Below are the distance to the site's neighbours and change in volume per atom of 9 point defects in crystals that contain silver. All values come from LDA calculations run in CP2K.

| crystal | crystal structure | defect | mean distance to neighbours (Å) | change in volume (%) |
|---|---|---|---|---|
| Cs2AgSbBr6 | Fm-3m | Se-doped, cell of 30 atoms | 2.530 | −1.41 |
| AgSnSe2 | R-3m | 14.3% Ti | 2.596 | −1.16 |
| AgInTe2 | P-4m2 | Si-doped, cell of 32 atoms | 2.589 | −1.07 |
| Ag2F | CdI2 type | 25% C | 2.253 | 0.04 |
| In3AgP2Te2 | P-4m2 | 12.5% Ge | 2.563 | 0.30 |
| In5AgSe8 | P-42m | Pb-doped, cell of 28 atoms | 2.803 | 0.34 |
| In3Ag7 | P3m1 | 11.1% Sn | 2.969 | 0.40 |
| GaInCuAgTe4 | I-4 | 12.5% Hg | 2.770 | 0.44 |
| GaAgTe2 | I-42d | Ge-doped, cell of 32 atoms | 2.719 | 0.89 |

Looking at the distance to the site's neighbours, In3Ag7 with 11.1% Sn comes out on top with 2.969 Å, and Ag2F with 25% C comes last with 2.253 Å. Broadly speaking, the crystals whose distance to the site's neighbours is larger are also the ones whose change in volume per atom is larger. The trend does not hold for AgSnSe2 with 14.3% Ti and Ag2F with 25% C. The distance to the site's neighbours is 2.596 Å for AgSnSe2 with 14.3% Ti and 2.253 Å for Ag2F with 25% C, while the change in volume per atom is −1.16 % for AgSnSe2 with 14.3% Ti, which is smaller than the 0.04 % of Ag2F with 25% C. On average, the distance to the site's neighbours is 2.739 Å for the 5 crystals that contain indium and 2.524 Å for all others.